## Calculated density of states near the Fermi level, Poisson's ratio and minimum optical phonon frequency of crystals that contain aluminium

For 6 crystals that contain aluminium, the table reports the density of states near the Fermi level, Poisson's ratio and minimum optical phonon frequency. All entries come from HISS calculations that we run in the unnamed code.

```
crystal     structure  DOS within 0.2 eV of the Fermi level (states/eV per atom)  Poisson's ratio  min. optical phonon at Γ (cm⁻¹)
TiAlPt2        P4/mmm                                                        0.3            0.302                               83
TiAlAg2        P4/mmm                                                        0.3            0.346                               83
BaMgAl3         I-4m2                                                        0.3            0.181                              113
Al2CuIr       Heusler                                                        0.3            0.352                              122
Y3AlO           Pm-3m                                                        0.5            0.243                              158
Al2Co    antifluorite                                                        0.5            0.326                              273
```

The Poisson's ratio ranges from 0.181 for BaMgAl3 to 0.352 for Al2CuIr. In this set, the density of states near the Fermi level does not follow the Poisson's ratio in any evident way.